# Distance to the site's neighbours and maximum atomic spin moment calculated for vanadium-doped crystals

Listed below are the distance to the site's neighbours and maximum atomic spin moment of 17 vanadium-doped crystals. The values were calculated with the unnamed code at the r2SCAN level.

| crystal | crystal structure | defect | mean distance to neighbours (Å) | max. spin moment of an atom (μB) |
|---|---|---|---|---|
| TaIrO4 | Pmn2_1 | V-doped, cell of 24 atoms | 2.05 | 1.5 |
| IrO2 | P4_2/mnm | V-doped, cell of 24 atoms | 1.94 | 1.0 |
| BaAu2SnS4 | C222_1 | V-doped, cell of 32 atoms | 2.25 | 1.0 |
| In | I4/mmm | V-doped, cell of 32 atoms | 3.21 | 3.2 |
| HfSiO4 | I4_1/amd | V-doped, cell of 48 atoms | 1.76 | 0.8 |
| CaTiO3 | Pnma | V-doped, cell of 40 atoms | 1.93 | 0.8 |
| Y2Si2O7 | C2/m | V-doped, cell of 33 atoms | 1.78 | 0.8 |
| Zr3HfO8 | Pmm2 | V-doped, cell of 24 atoms | 1.84 | 0.8 |
| In2O3 | R-3c | V-doped, cell of 40 atoms | 2.06 | 1.6 |
| TaNb2Co3 | P4/mmm | V-doped, cell of 24 atoms | 2.62 | 1.7 |
| SrSnO3 | Imma | V-doped, cell of 30 atoms | 1.96 | 0.9 |
| Ge3N4 | P31c | V-doped, cell of 28 atoms | 1.86 | 0.8 |
| ZnS | wurtzite | V-doped, cell of 48 atoms | 2.40 | 2.4 |
| CuSbS2 | Pnma | V-doped, cell of 32 atoms | 2.35 | 2.0 |
| GeO2 | Pbcn | V-doped, cell of 24 atoms | 1.92 | 0.9 |
| K3NaSe2O8 | P-3m1 | V-doped, cell of 42 atoms | 1.71 | 0.4 |
| BaZrO3 | I4/mcm | V-doped, cell of 40 atoms | 1.99 | 0.8 |

With 3.21 Å, the distance to the site's neighbours of V-doped In is the largest in the set. The smallest distance to the site's neighbours, 1.71 Å, is calculated for V-doped K3NaSe2O8. As a general tendency, crystals whose maximum atomic spin moment is larger also have a larger distance to the site's neighbours. This tendency is not followed by V-doped GeO2 and V-doped BaZrO3. Although the maximum atomic spin moment of V-doped GeO2 is larger (0.9 μB against 0.8 μB), its distance to the site's neighbours of 1.92 Å is smaller than the 1.99 Å of V-doped BaZrO3.